Crystals of three elements: volume per atom and shear modulus

The table holds calculated volume per atom and shear modulus of 18 crystals of three elements. Method: SevenNet-0. Program: SevenNet 0.13.0.

| crystal | structure | volume per atom (Å³) | shear modulus (GPa) |
|---|---|---|---|
| Y2CoSn8 | P4/mmm | 24.504 | 9.1 |
| Al4BP5 | Cm | 18.799 | 37.1 |
| Fe2NiPt | Cmmm | 12.576 | 58.2 |
| Y2PS | P4/mmm | 22.025 | 40.3 |
| ZrHf3Se8 | P-4m2 | 23.565 | 17.3 |
| WSiGe | Cm | 14.573 | 50.1 |
| CoNi3Si2 | Pmc2_1 | 10.897 | 50.2 |
| SnPb6Te7 | R-3 | 35.059 | 21.5 |
| TiNbSi4 | P2_1/m | 14.761 | 43.9 |
| HfTi4N5 | Immm | 10.085 | 126.6 |
| VSiC2 | P3m1 | 10.686 | 55.0 |
| Li2InCd | Heusler | 18.704 | 9.2 |
| ScAu7Pt | Imm2 | 17.911 | 12.2 |
| SiGe5N8 | R-3m | 9.953 | 124.5 |
| In2PTe | R-3m | 25.997 | 22.7 |
| CsSb2Se6 | Fd-3m | 33.094 | 2.5 |
| TaSi3Ge4 | P-43m | 22.931 | 13.4 |
| Co2CuSn | Heusler | 13.142 | 27.7 |

The shear modulus is highest for HfTi4N5 (126.6 GPa) and lowest for CsSb2Se6 (2.5 GPa). Sorted by volume per atom, the crystals show a mostly falling shear modulus. A crystal with a larger volume per atom usually has a lower shear modulus. In2PTe and Li2InCd break the trend. The volume per atom is larger for In2PTe (25.997 Å³) than for Li2InCd (18.704 Å³). The shear modulus is higher for In2PTe (22.7 GPa) than for Li2InCd (9.2 GPa). Y2PS and ScAu7Pt form a further exception. Y2PS has the larger volume per atom (22.025 Å³, with 17.911 Å³ for ScAu7Pt). Its shear modulus is nevertheless higher (40.3 GPa, with 12.2 GPa for ScAu7Pt).